Computed mean nearest-neighbour distance and lattice parameter c, crystals of the WC type

Calculated mean nearest-neighbour distance and lattice parameter c for 9 crystals of the WC type are tabulated here. Method: MS2, program: GPAW 26.7.0.

<table>
<tr><th>crystal</th><th>mean nearest-neighbour distance (Å)</th><th>c (Å)</th></tr>
<tr><td>AgAu</td><td>2.88</td><td>4.733</td></tr>
<tr><td>AgPt</td><td>2.76</td><td>4.735</td></tr>
<tr><td>TaAs</td><td>2.60</td><td>3.457</td></tr>
<tr><td>NbS</td><td>2.52</td><td>3.320</td></tr>
<tr><td>TaS</td><td>2.51</td><td>3.335</td></tr>
<tr><td>WS</td><td>2.48</td><td>3.478</td></tr>
<tr><td>InN</td><td>2.35</td><td>2.910</td></tr>
<tr><td>NbN</td><td>2.22</td><td>2.865</td></tr>
<tr><td>BP</td><td>2.17</td><td>2.603</td></tr>
</table>

- The lattice parameter c ranges from 2.603 Å for BP to 4.735 Å for AgPt.
- In most cases a larger mean nearest-neighbour distance comes with a larger lattice parameter c.
- NbS and WS run against this: NbS has the larger mean nearest-neighbour distance (2.52 Å against 2.48 Å), yet its lattice parameter c is smaller, 3.320 Å against 3.478 Å.